### Mean nearest-neighbour distance and surface energy of films with (110) faces

Computed with PET-OMAD-S (UPET 0.3.1): mean nearest-neighbour distance and surface energy for 11 films with (110) faces.

| crystal | crystal structure | film | mean nearest-neighbour distance (Å) | surface energy (J/m²) |
|---|---|---|---|---|
| RhRe(110) | P4/mmm | 7.6 Å | 2.5370 | 2.990 |
| HfSi2(110) | Cmcm | 7.1 Å | 2.5246 | 2.007 |
| NbP(110) | I4_1md | 14.2 Å | 2.4819 | 2.375 |
| InP(110) | zinc blende | 12.6 Å | 2.5256 | 0.693 |
| GaAs(110) | zinc blende | 10.0 Å | 2.4386 | 0.644 |
| IrSn2(110) | fluorite | 6.7 Å | 2.6869 | 0.985 |
| ZrTiN2(110) | P4/mmm | 11.0 Å | 2.1443 | 1.303 |
| ScN(110) | rock salt | 9.6 Å | 2.1059 | 2.840 |
| In(110) | fcc | 6.8 Å | 3.2447 | 0.486 |
| Lu2Si2O7(110) | C2/m | 15.8 Å | 1.7340 | 0.807 |
| HfTiSi4(110) | F222 | 8.4 Å | 2.5298 | 2.243 |

In this set, the surface energy shows no clear trend with the mean nearest-neighbour distance. Similar mean nearest-neighbour distance does not mean similar surface energy: NbP(110) and GaAs(110) have 2.4819 Å and 2.4386 Å, but 2.375 J/m² and 0.644 J/m².